**Crystals of two elements: minimum direct gaps**

For 18 crystals of two elements, we calculate the minimum direct gaps with PBE0, running the calculations in VASP, and collect the results in the table below. The structures come from an earlier relaxation with r2SCAN. We take the mean atomic mass straight from each formula rather than from the calculations.

```
crystal	structure	mean atomic mass (u)	minimum direct gap (eV)
SiC	zinc blende	20	6.497
AlN	wurtzite	20	6.340
ZrO2	rutile	41	6.001
AlP	zinc blende	29	4.831
MgSe	rock salt	52	4.187
In2O3	Pbca	56	3.355
Mg2Si	antifluorite	26	3.258
In2O3	Pbcn	56	3.179
ZnSe	zinc blende	72	3.092
CdSe	P4_2/mnm	96	2.323
FeSi	P2_13	42	2.282
SiGe	P-6m2	50	1.835
TiC	zinc blende	30	1.826
BaSe3	Cmcm	94	1.754
Ta2S5	C2/c	75	1.717
SiGe2	P3m1	58	1.517
GaSb	zinc blende	96	1.367
InAs	Pa-3	95	0.672
```

Where the mean atomic mass is higher, the minimum direct gap tends to be smaller. With a mean atomic mass of 56 u, In2O3 (Pbca) outranks TiC at 30 u. Its minimum direct gap, however, comes out larger: 3.355 eV for In2O3 (Pbca) against 1.826 eV for TiC.

CdSe likewise defies the tendency when set against SiGe2. Its mean atomic mass reaches 96 u, while SiGe2 stops at 58 u. Yet the minimum direct gap of CdSe, 2.323 eV, is larger than that of SiGe2, 1.517 eV. The minimum direct gap ranges from 0.672 eV for InAs up to 6.497 eV for SiC.